For 14 indium-doped crystals that contain sulfur we calculated the change in volume per atom and substitution energy with PBEsol in VASP 6.6.1, and the results are gathered in the table below.

```
crystal     crystal structure                                                             defect  change in volume (%)  substitution energy (eV)
Ni3Pb2S2                 R-3m                                         In-doped, cell of 28 atoms                  -0.9                      -0.3
NbSnS2               P6_3/mmc                                         In-doped, cell of 32 atoms                  -0.1                       0.0
CdS                    I4/mmm  In-doped, +3% biaxial strain in the (001) plane, cell of 32 atoms                   0.2                      -0.3
Ge3TeSeS                 P3m1                                         In-doped, cell of 24 atoms                   0.8                      -0.2
Cd2HgS3                  P3m1                                         In-doped, cell of 36 atoms                   0.9                      -0.4
MgZn2CdS4                P3m1                                         In-doped, cell of 32 atoms                   1.1                       1.1
Cd5SeS4                    Cm                                         In-doped, cell of 30 atoms                   1.2                       0.7
Mg3Se2S                  Imm2                                         In-doped, cell of 30 atoms                   1.9                       2.5
CuSbS2                   Pnma                                         In-doped, cell of 32 atoms                   1.9                       1.0
Mg3ZnS4                 P-6m2                                         In-doped, cell of 32 atoms                   2.5                       0.9
Mg2Zn3HgS6               P3m1                                         In-doped, cell of 36 atoms                   2.5                       1.3
Zn6SeS5                  P3m1                                         In-doped, cell of 36 atoms                   2.7                       1.7
Zn2CdSeS2                P3m1                                         In-doped, cell of 24 atoms                   3.7                       1.2
ReMoTe2S2                Imm2                                         In-doped, cell of 24 atoms                   6.2                       1.5
```

On the whole, the change in volume per atom follows the substitution energy: where the substitution energy is higher, the change in volume per atom tends to be larger too. In-doped Mg3Se2S and In-doped Zn2CdSeS2 break the pattern: In-doped Mg3Se2S has the higher substitution energy of the two (2.5 eV versus 1.2 eV), and still its change in volume per atom (1.9 %) is smaller than that of In-doped Zn2CdSeS2 (3.7 %). The change in volume per atom ranges from -0.9 % for In-doped Ni3Pb2S2 up to 6.2 % for In-doped ReMoTe2S2. We consider only neutral defects, with energies taken for atoms exchanged with the pure elements.